Films with (110) faces, with calculated ionisation energy, electron affinity and band gap

The following values of ionisation energy, electron affinity and band gap were obtained by calculation for 7 films with (110) faces. All calculations used PBE as implemented in VASP 6.6.1. The crystal structures had been relaxed beforehand with a different method, LDA.

```
crystal      crystal structure              film  ionisation energy (eV)  electron affinity (eV)  band gap (eV)
Ga2S3(110)                Imm2            13.7 Å                     6.4                   4.053            2.4
AgGaS2(110)              I-42d             4.0 Å                     6.3                   3.683            2.6
Ge(110)                 I4/mmm  12.2 Å, H-capped                     4.4                   3.809            0.6
NbBO4(110)            I4_1/amd             4.4 Å                     7.8                   5.210            2.6
K2Se3(110)              Cmc2_1             6.0 Å                     4.2                   2.746            1.4
PbTe(110)            rock salt             4.5 Å                     4.6                   3.542            1.0
Na2S(110)         antifluorite            15.8 Å                     4.6                   2.218            2.4
```

As a tendency, the crystals whose ionisation energy is higher also show a larger band gap. Against the tendency, Ga2S3(110) shows a higher ionisation energy than AgGaS2(110) (6.4 eV against 6.3 eV) together with a smaller band gap (2.4 eV against 2.6 eV).